For 9 crystals of three elements, the table reports the band gaps as calculated with LDA in GPAW. Before these calculations, a relaxation with PBE fixed the crystal structures. The formula of each crystal fixes its mean atomic mass, so this column is not a calculated result. As a rule, LDA yields band gaps that are smaller than measured.

```
crystal	structure	mean atomic mass (u)	band gap (eV)
Mg2Cu3Au	R-3m	73	0.00
ZrSiTe	P4/nmm	82	0.00
TaVSe5	I4mm	90	0.00
TiAl4Mo	Amm2	42	0.00
Zr3Si3N8	Imm2	34	0.89
AlGa4P5	Cm	46	1.59
MgZnO2	Pmc2_1	30	1.96
LaCuO2	R-3m	59	2.49
Si3SnO8	P-4	28	3.89
```

Crystals with a higher mean atomic mass tend to have a smaller band gap, though not in every case. One exception involves LaCuO2 and Zr3Si3N8. The mean atomic mass of LaCuO2 (59 u) exceeds that of Zr3Si3N8 (34 u), while its band gap (2.49 eV) is larger than that of Zr3Si3N8 (0.89 eV). Averaged over the 3 crystals that contain oxygen, the band gap is 2.78 eV. The remaining crystals average 0.41 eV.